### Work function, density of states near the Fermi level and surface energy of films that contain titanium from calculation

For 9 films that contain titanium, the following table gives the work function, density of states near the Fermi level and surface energy. These values come from calculations with r2SCAN, carried out in VASP.

```
crystal             crystal structure    film  work function (eV)  DOS within 0.2 eV of the Fermi level (states/eV per atom)  surface energy (J/m²)
YTi2S4I(101)                   P4/mmm  12.4 Å               4.785                                                       0.54                  0.267
ZrTiCN(110)                    P4/mmm   9.0 Å               3.045                                                       0.26                  1.300
ZrTiNbN3(110)                    I4mm   4.4 Å               2.632                                                       0.53                  1.390
Ti2AlO5(001)                     Cmcm   4.8 Å               3.403                                                       0.56                  1.638
TiH2(110)                    fluorite  13.9 Å               3.107                                                       0.51                  1.723
Ti4Al3(0001)                   P6_3/m   4.5 Å               4.376                                                       1.47                  1.878
Ti2CoNi2Si4(11-20)               P3m1   7.7 Å               4.410                                                       0.56                  2.154
TiRu2Si(110)                  Heusler   6.3 Å               4.398                                                       0.56                  2.679
TiV2C2(11-20)                    R-3m   8.8 Å               3.499                                                       0.57                  3.461
```

Ti4Al3(0001) stands out with a density of states near the Fermi level of 1.47 states/eV per atom, the highest in the table, while the density of states near the Fermi level of ZrTiCN(110), at 0.26 states/eV per atom, is the lowest. Crystals with a higher surface energy tend to have a higher density of states near the Fermi level as well, although this is a tendency rather than a strict rule. A counterexample is provided by TiH2(110), whose surface energy of 1.723 J/m² is higher than the 0.267 J/m² of YTi2S4I(101), while its density of states near the Fermi level (0.51 states/eV per atom) is nevertheless lower than the 0.54 states/eV per atom of YTi2S4I(101).